Results for crystals that contain cobalt, maximum atomic spin moment, density of states near the Fermi level and degree of spin polarisation near the Fermi level

Here are maximum atomic spin moment, density of states near the Fermi level and degree of spin polarisation near the Fermi level for 16 crystals that contain cobalt. Every value was calculated with r2SCAN, using VASP. For the structures themselves, a prior relaxation with PBEsol was used. These results say nothing about whether all the crystals can be made, and some of them exist only on paper.

```
crystal                max. spin moment of an atom (μB)  DOS within 0.2 eV of the Fermi level (states/eV per atom)  degree of spin polarisation (%)
CoMoSi (half-Heusler)                              0.52                                                      0.997                               85
CoPtSi (Pm)                                        1.35                                                      0.426                               50
ZrCo2SnH6 (Amm2)                                   1.40                                                      0.160                               32
FeCoB2 (P2_1/m)                                    1.55                                                      0.463                               58
TaCo2Ru2W (Imm2)                                   1.55                                                      0.956                                3
AlCoAu (P3m1)                                      1.57                                                      0.372                                5
Co5Ni4 (I4/mmm)                                    1.89                                                      0.916                               71
Co2Cu (I4/mcm)                                     1.92                                                      0.898                               69
CoNi6 (C2/m)                                       1.92                                                      1.018                               72
Co2CuAg3 (P2/m)                                    1.97                                                      0.685                               61
Co5CuPt2 (P3m1)                                    2.06                                                      0.752                               62
Cd2Fe3Co3C2 (P4mm)                                 2.35                                                      0.702                               56
Fe2CoPt (Cmmm)                                     2.96                                                      0.852                               68
MnFeCoSn (F-43m)                                   3.13                                                      1.033                               51
Mn2CoNi4Pt (Pmm2)                                  3.64                                                      0.598                               31
MnCoNi3Pt3 (P4mm)                                  3.79                                                      0.602                               42
```

In this table, density of states near the Fermi level and maximum atomic spin moment don't appear to be related in any clear way. The 3 crystals that contain manganese have a mean maximum atomic spin moment of 3.52 μB, the others one of 1.77 μB. For CoMoSi the maximum atomic spin moment is 0.52 μB, the smallest in the set, whereas MnCoNi3Pt3 reaches 3.79 μB, the largest.